What follows are the calculated gap between filled and empty levels and maximum atomic spin moment of 7 point defects in crystals that contain carbon. The method was PBEsol, and the program was VASP.

| crystal | crystal structure | defect | gap between filled and empty levels (eV) | max. spin moment of an atom (μB) |
|---|---|---|---|---|
| GeC3O8 | C2 | 12.5% N | 0.487 | 0.56 |
| CN | Pnnm | Se-doped, cell of 64 atoms | 0.689 | 0.35 |
| LaLuCO | R3m | Lu vacancy, cell of 27 atoms | 0.000 | 0.27 |
| Al4CO4 | Cmc2_1 | 12.5% Pb | 0.316 | 0.25 |
| In2CS | P3m1 | S-on-In antisite (4-fold site), cell of 36 atoms | 0.000 | 0.24 |
| SnC | zinc blende | Sn vacancy, cell of 31 atoms | 0.000 | 0.23 |
| CaCO3 | R-3c | Ca vacancy, cell of 39 atoms | 0.000 | 0.13 |

In most cases, the crystals with the larger maximum atomic spin moment also show the larger gap between filled and empty levels. GeC3O8 with 12.5% N and Se-doped CN go against this tendency. GeC3O8 with 12.5% N has the larger maximum atomic spin moment, 0.56 μB against 0.35 μB. Yet its gap between filled and empty levels is smaller, 0.487 eV against 0.689 eV. At the top of the maximum atomic spin moment scale sits GeC3O8 with 12.5% N, with 0.56 μB. At the bottom sits the Ca vacancy in CaCO3, with 0.13 μB.